Formation energy and minimum direct gap of crystals that contain cadmium

For 14 crystals that contain cadmium, formation energy and minimum direct gap were calculated with PBE, using VASP. The results are tabulated below. Unlike the other columns, mean atomic mass is fixed by the formula.

| crystal | formation energy (eV/atom) | mean atomic mass (u) | minimum direct gap (eV) |
|---|---|---|---|
| HfCdCu2O4 (C2/m) | -1.705 | 60 | 1.423 |
| CdSiO3 (R32) | -1.776 | 38 | 2.026 |
| Li2CdSiSe4 (I-4) | -0.833 | 59 | 2.396 |
| Cd4Se3S (Cm) | -0.620 | 90 | 0.613 |
| ZnCd2HgTe4 (P3m1) | -0.363 | 125 | 0.157 |
| KCdCl3 (Pnma) | -1.482 | 52 | 3.684 |
| Cs2CdHgF6 (Fm-3m) | -2.218 | 69 | 1.750 |
| In2CdSe4 (I-42m) | -0.577 | 94 | 0.752 |
| CdSn3O4 (Cm) | -1.085 | 67 | 0.973 |
| Mg2CdSe3 (P-3m1) | -0.971 | 66 | 1.510 |
| Zn5Cd2SeS6 (R3m) | -0.710 | 59 | 0.676 |
| Mg4CdTe4S (Imm2) | -0.849 | 75 | 1.617 |
| Cd4TeS3 (Amm2) | -0.554 | 84 | 0.228 |
| Be3CdTe2S2 (R3m) | -0.503 | 57 | 1.385 |

Minimum direct gap and formation energy tend to move in opposite directions: where minimum direct gap is larger, formation energy is usually lower. The tendency does not hold for Li2CdSiSe4 and HfCdCu2O4. Despite a larger minimum direct gap (2.396 eV against 1.423 eV), Li2CdSiSe4 has a higher formation energy, -0.833 eV/atom against -1.705 eV/atom. The largest minimum direct gap in the table belongs to KCdCl3 (3.684 eV), the smallest to ZnCd2HgTe4 (0.157 eV).